Calculations with PET-MAD-S 1.6 in UPET gave the bulk modulus, shear modulus and volume per atom of 7 crystals of space group P3m1 shown in the table.

```
crystal        bulk modulus (GPa)  shear modulus (GPa)  volume per atom (Å³)
TaV2CN2                    290.59                  225                  9.51
Nb2W3Mo                    184.58                   86                 16.57
AlGa3In2N6                 173.44                   85                 12.55
Al4In2PN5                  152.86                   60                 13.42
Cu4BrCl3                    57.91                   10                 19.96
Ca2SbCl                     28.92                    7                 34.13
Ge8Sn4Te8SeS3               28.59                   20                 27.65
```

- Volume per atom and bulk modulus tend to move in opposite directions across the table.
- Nb2W3Mo departs from the tendency relative to AlGa3In2N6: volume per atom 16.57 Å³ against 12.55 Å³, bulk modulus 184.58 GPa against 173.44 GPa. Its bulk modulus is thus higher although its volume per atom is larger.
- The largest value of volume per atom belongs to Ca2SbCl (34.13 Å³), the smallest to TaV2CN2 (9.51 Å³).
- Mean volume per atom: 11.83 Å³ for the 3 crystals that contain nitrogen, 24.58 Å³ for the rest.